For 10 crystals of space group I4_1/amd, the band gap and volume per atom were calculated with LDA using SIESTA 5.4.2, and the results are gathered in the following table. Unlike the other columns, the mean atomic mass is not calculated but simply follows from the formula of each crystal.

| crystal | band gap (eV) | volume per atom (Å³) | mean atomic mass (u) |
|---|---|---|---|
| ScPO4 | 4.70 | 10.079 | 23.3 |
| Si2C | 0.00 | 12.779 | 22.7 |
| SrCu2O2 | 1.69 | 13.802 | 49.3 |
| Si | 0.00 | 14.913 | 28.1 |
| Ge2C | 0.00 | 15.041 | 52.4 |
| ZrC2 | 0.00 | 16.127 | 38.4 |
| Ge | 0.00 | 18.457 | 72.6 |
| Al | 0.00 | 18.467 | 27.0 |
| ZrS2 | 0.00 | 21.961 | 51.8 |
| SiSn2 | 0.00 | 22.851 | 88.5 |

Looking across the table, the mean atomic mass is mostly higher where the volume per atom is larger, even if this does not hold for every pair of crystals. The comparison between Al and SrCu2O2 does not fit this picture. The volume per atom of Al is 18.467 Å³, larger than the 13.802 Å³ of SrCu2O2, but the mean atomic mass of Al is lower, at 27.0 u compared with 49.3 u. Ge and Al share almost the same volume per atom (18.457 Å³ as against 18.467 Å³), and yet the mean atomic mass of Ge, 72.6 u, stands clearly apart from the 27.0 u of Al.